**Maximum atomic spin moment and maximum gap near the Fermi level of point defects in crystals that contain aluminium**

The table below lists the maximum atomic spin moment and maximum gap near the Fermi level of 9 point defects in crystals that contain aluminium, all calculated with PBE+D3(BJ) in VASP 6.6.1. For the record, PBEsol was used to relax the crystal structures before these values were calculated.

```
crystal    crystal structure                                             defect  max. spin moment of an atom (μB)  max. gap near the Fermi level (eV)
Al2O3                   C2/m         Al vacancy (6-fold site), cell of 29 atoms                               0.4                                 4.7
Al2H2SO3                   –  Al vacancy (4-fold site), sheet, cell of 31 atoms                               0.2                                 2.6
NaAlH2CO5               Imma                          P-doped, cell of 40 atoms                               0.3                                 2.5
Al2GaP3                 P3m1         Al vacancy (site 1 of 2), cell of 23 atoms                               0.2                                 1.2
Al4SnO8                 C2/m                          N-doped, cell of 39 atoms                               0.4                                 2.8
AlGaO3                    Cc                          N-doped, cell of 40 atoms                               0.5                                 2.3
AlN                 wurtzite                   N interstitial, cell of 37 atoms                               0.4                                 2.0
AlGa2InO6                 R3                       In vacancy, cell of 39 atoms                               0.4                                 2.6
Al3GaO6                   Cm            far pair of N dopants, cell of 30 atoms                               0.6                                 2.2
```

There is no obvious link between maximum atomic spin moment and maximum gap near the Fermi level among these crystals. For maximum gap near the Fermi level, the extremes are the Al vacancy in Al2O3 (4.7 eV), with the largest value, and the Al vacancy in Al2GaP3 (1.2 eV), with the smallest value. The 4 crystals that contain gallium have a mean maximum gap near the Fermi level of 2.1 eV. The rest average 2.9 eV.